For 9 crystals of two elements, the volume per atom and band gap were calculated at the RPBE+D4 level in VASP 6.6.1. The results are tabulated below.

```
crystal    structure  volume per atom (Å³)  band gap (eV)
BN          P6_3/mmc                  8.34            4.2
BeTe     zinc blende                 21.52            2.0
SnO2          rutile                 12.36            0.9
WS2         P6_3/mmc                 16.73            0.8
SnSe2      CdI2 type                 24.73            0.4
GaSb     zinc blende                 28.05            0.3
ScAl3     Cu3Au type                 16.58            0.0
TiB2          P6/mmm                  8.14            0.0
MoTe2         P2_1/m                 23.65            0.0
```

The data showed no consistent trend between the volume per atom and the band gap.

Measured band gaps were usually larger than those obtained with RPBE+D4.